# Films that contain titanium and their mean nearest-neighbour distance and surface energy

Listed below are 11 films that contain titanium together with their mean nearest-neighbour distance and surface energy. These values were obtained from calculations with MACE-MPA-0 performed in MACE.

| crystal | crystal structure | film | mean nearest-neighbour distance (Å) | surface energy (J/m²) |
|---|---|---|---|---|
| TiAu2(001) | I4/mmm | 16.9 Å | 2.83 | 1.2 |
| HfTi2(100) | C2/m | 10.6 Å | 2.82 | 2.0 |
| Ti2Pd3(001) | Cmcm | 4.6 Å | 2.57 | 1.4 |
| TiCuRuW(110) | P4mm | 4.4 Å | 2.51 | 1.7 |
| TiCr2Si6(001) | C222 | 6.3 Å | 2.49 | 1.9 |
| Ti4Al2CN(10-10) | P-3m1 | 13.1 Å | 2.24 | 2.5 |
| Ti5C2N3(010) | Immm | 4.3 Å | 2.09 | 1.9 |
| Ti3NbCN3(010) | Cm | 4.5 Å | 2.06 | 2.9 |
| Ti3CN2(10-10) | P-3m1 | 10.5 Å | 2.03 | 3.2 |
| TiTaO4(100) | I-4m2 | 7.9 Å | 1.91 | 0.7 |
| MgTi2O5(001) | Cmcm | 5.1 Å | 1.83 | 1.2 |

Among these crystals, MgTi2O5(001) had the smallest mean nearest-neighbour distance (1.83 Å) and TiAu2(001) the largest (2.83 Å). The surface energy did not follow the mean nearest-neighbour distance in any recognizable way among these crystals.